Maximum gap near the Fermi level and substitution energy of iodine-doped crystals

For 8 iodine-doped crystals, we calculated the maximum gap near the Fermi level and substitution energy with rVV10, using the unnamed code. The results are collected in the table below.

| crystal | crystal structure | defect | max. gap near the Fermi level (eV) | substitution energy (eV) |
|---|---|---|---|---|
| MoS2 | R3m | I-doped, cell of 48 atoms | 0.68 | 2.08 |
| GaS | P6_3/mmc | I-doped, cell of 32 atoms | 0.83 | 1.77 |
| Ge2SeS | Pmn2_1 | I-doped, cell of 32 atoms | 0.84 | 0.87 |
| Zr2Hf3SeS9 | Cm | I-doped, cell of 30 atoms | 0.92 | 0.86 |
| HfSe2 | CdI2 type | I-doped, cell of 27 atoms | 0.59 | 0.24 |
| Ge4TeSeS2 | Pm | I-doped, cell of 32 atoms | 0.59 | 0.08 |
| SnSb2Te4 | R-3m | I-doped, cell of 28 atoms | 0.27 | −0.18 |
| BiSbTeSe2 | R3m | I-doped, cell of 35 atoms | 0.29 | −0.38 |

Of all entries, I-doped MoS2 has the highest substitution energy (2.08 eV), while I-doped BiSbTeSe2 has the lowest (−0.38 eV). The maximum gap near the Fermi level and the substitution energy broadly follow each other in this table: where one is larger, the other is mostly higher.

An example that does not fit is I-doped Zr2Hf3SeS9, whose maximum gap near the Fermi level (0.92 eV) is larger than that of I-doped MoS2 (0.68 eV), although its substitution energy (0.86 eV) is lower than that of I-doped MoS2 (2.08 eV). Splitting the table helps here: 3 crystals contain tellurium, with a mean substitution energy of −0.16 eV, while the other crystals average 1.16 eV. The defects are neutral, and their energies are for atoms exchanged with the pure elements.